Mean nearest-neighbour distance and density of crystals of space group I-42d

The mean nearest-neighbour distance and density of 17 crystals of space group I-42d in this table come from AM05 calculations in VASP. Mean atomic mass is fixed by the formula, so it is not a result of these calculations.

```
crystal  mean atomic mass (u)  mean nearest-neighbour distance (Å)  density (g/cm³)
CdSiAs2                  72.6                               2.4370              5.1
GaCuS2                   49.3                               2.2806              4.5
AgGaS2                   60.4                               2.3458              4.8
AlAgSe2                  73.2                               2.4614              5.0
GaAlN2                   31.2                               1.9064              4.7
Ga2GeSe                  72.8                               2.4580              5.1
AlAgTe2                  97.5                               2.6697              5.4
CdPbAs2                 117.4                               2.6665              6.5
ScCuS2                   43.2                               2.3354              3.5
AlCuS2                   38.7                               2.2726              3.5
CuBiS2                   84.2                               2.4030              5.9
AlAgS2                   49.7                               2.3288              4.0
SiSnAs2                  74.2                               2.4977              5.3
KGaTe2                   91.0                               2.8468              4.1
CdSnAs2                  95.2                               2.6341              5.6
Ga2GeS                   61.0                               2.4203              4.6
SiO2                     20.0                               1.6193              2.1
```

Where the mean atomic mass is higher, the mean nearest-neighbour distance is usually larger too. The trend fails for CuBiS2 against Ga2GeSe. Mean atomic mass: 84.2 u and 72.8 u. Mean nearest-neighbour distance: 2.4030 Å and 2.4580 Å. So CuBiS2 has the higher mean atomic mass, yet its mean nearest-neighbour distance is smaller. The tendency also fails for CdPbAs2 and KGaTe2. With 117.4 u against 91.0 u, CdPbAs2 has the higher mean atomic mass, while its mean nearest-neighbour distance is smaller: 2.6665 Å against 2.8468 Å.